## Calculated maximum atomic spin moment and lattice parameter a for crystals of space group F-43m

Listed below are 9 crystals of space group F-43m. Their maximum atomic spin moment and lattice parameter a were calculated in VASP with AM05.

```
crystal,max. spin moment of an atom (μB),a (Å)
MnCoAgGe,3.39,5.989
MnAlNiSn,3.21,6.203
Fe2CoPb,2.72,5.997
Fe2CoSn,2.68,5.881
Fe2CoGe,2.62,5.621
Fe2CoSi,2.57,5.523
GaFe2Co,2.52,5.630
CoNi2Pd,1.94,5.715
CoNi2Cu,1.64,5.543
```

Maximum atomic spin moment and lattice parameter a tend to rise together in this table. An exception is Fe2CoGe: its maximum atomic spin moment is larger than that of CoNi2Pd (2.62 μB against 1.94 μB), yet its lattice parameter a is smaller (5.621 Å against 5.715 Å). MnAlNiSn has the largest lattice parameter a (6.203 Å), and Fe2CoSi has the smallest lattice parameter a (5.523 Å).